This table gives calculated values of the lattice parameter a and band gap for 6 crystals with the fluorite structure. The calculations used optB88-vdW and were carried out in CP2K 2026.2. The mean atomic mass requires no calculation of the crystal, since it is fixed by the chemical formula.

| crystal | mean atomic mass (u) | a (Å) | band gap (eV) |
|---|---|---|---|
| TiH2 | 16.63 | 4.4278 | 0.0 |
| TiO2 | 26.62 | 4.8260 | 1.2 |
| HfO2 | 70.16 | 5.0513 | 4.0 |
| ZrO2 | 41.07 | 5.1231 | 3.4 |
| RuSi2 | 52.41 | 5.7130 | 0.0 |
| SrCl2 | 52.84 | 7.0019 | 5.1 |

For the crystals TiO2 1.2 eV, ZrO2 3.4 eV, HfO2 4.0 eV, related by substitution of one element down a group of the periodic table, each step brings an increase in the band gap. Crystals with a higher mean atomic mass generally have a larger band gap as well, although the relation is not strict. One deviation concerns RuSi2 and TiO2. The mean atomic mass is higher for RuSi2, at 52.41 u against 26.62 u, but the band gap of RuSi2, 0.0 eV, is smaller than that of TiO2, 1.2 eV.